### Crystals that contain scandium with their calculated band gaps

Listed are 7 crystals that contain scandium and their band gaps. The calculations used LAK and were carried out in VASP. Relaxation of the structures was done earlier, using PBEsol. No calculation lies behind the mean atomic mass. It follows directly from the formula.

| crystal | band gap (eV) | mean atomic mass (u) |
|---|---|---|
| Y2ScTl9 (P-3m1) | 0.0 | 171.85 |
| ScSe (rock salt) | 0.0 | 61.96 |
| YSc2InN4 (R-3m) | 1.3 | 43.71 |
| YSc2InN4 (P1) | 1.4 | 43.71 |
| Sc2AlInN4 (Pmm2) | 1.9 | 35.97 |
| KScTi2O6 (Pmm2) | 3.6 | 27.58 |
| ScInO3 (C2/m) | 3.8 | 41.55 |

Crystals with a larger band gap tend to have a lower mean atomic mass. Compare ScInO3 with Sc2AlInN4. With 3.8 eV against 1.9 eV, ScInO3 has the larger band gap. Its mean atomic mass, however, is higher, at 41.55 u against 35.97 u. Taken as a group, the 3 crystals that contain yttrium have a mean band gap of 0.9 eV. The remaining crystals have a mean of 2.3 eV.